Let us work through a set of 6 crystals of space group P2_1/m that contain antimony. Their net spin moments per atom were calculated with VASP at the PBE level and are listed below. Note the difference in kind here: the mean atomic mass comes from the formula alone, not from the calculations.

```json
[
  {"crystal": "Cs6MnSb3", "mean atomic mass (u)": 122, "net moment per atom (μB)": 0.4},
  {"crystal": "Rb6FeSb3", "mean atomic mass (u)": 93, "net moment per atom (μB)": 0.3},
  {"crystal": "Mn2Cu2SbAs", "mean atomic mass (u)": 72, "net moment per atom (μB)": 1.2},
  {"crystal": "Na7Mn2Sb5", "mean atomic mass (u)": 63, "net moment per atom (μB)": 0.0},
  {"crystal": "KNaMnSb", "mean atomic mass (u)": 60, "net moment per atom (μB)": 0.0},
  {"crystal": "Ca2FeSbO6", "mean atomic mass (u)": 35, "net moment per atom (μB)": 0.5}
]
```

In this set of crystals, knowing the net spin moment per atom tells us little about the mean atomic mass.